**Computed formation energy, volume per atom and minimum direct gap for crystals of space group F-43m**

Calculated values, PBEsol in GPAW: formation energy, volume per atom and minimum direct gap for 12 crystals of space group F-43m, one row per crystal.

| crystal | formation energy (eV/atom) | volume per atom (Å³) | minimum direct gap (eV) |
|---|---|---|---|
| RbKPtI6 | -0.98 | 38.103 | 0.2 |
| GeSnO4 | -1.36 | 24.850 | 1.9 |
| Al2AsP | -0.50 | 21.708 | 1.3 |
| NaTlGeF6 | -2.46 | 15.819 | 5.1 |
| CaZrSnPbO6 | -2.36 | 13.537 | 3.3 |
| KBaNbSnO6 | -2.47 | 13.324 | 3.3 |
| NaHfNbPbO6 | -2.54 | 13.165 | 2.6 |
| KLaHfTiO6 | -3.14 | 12.746 | 2.4 |
| SrCaZrTiO6 | -3.23 | 12.693 | 2.5 |
| BaNaCePO6 | -2.58 | 12.520 | 1.4 |
| Si7SnC8 | -0.06 | 11.025 | 1.3 |
| CaMgFeH6 | -0.48 | 8.169 | 1.5 |

The volume per atom runs from 8.169 Å³ for CaMgFeH6 up to 38.103 Å³ for RbKPtI6. I find no clear relation between the volume per atom and the formation energy in this table.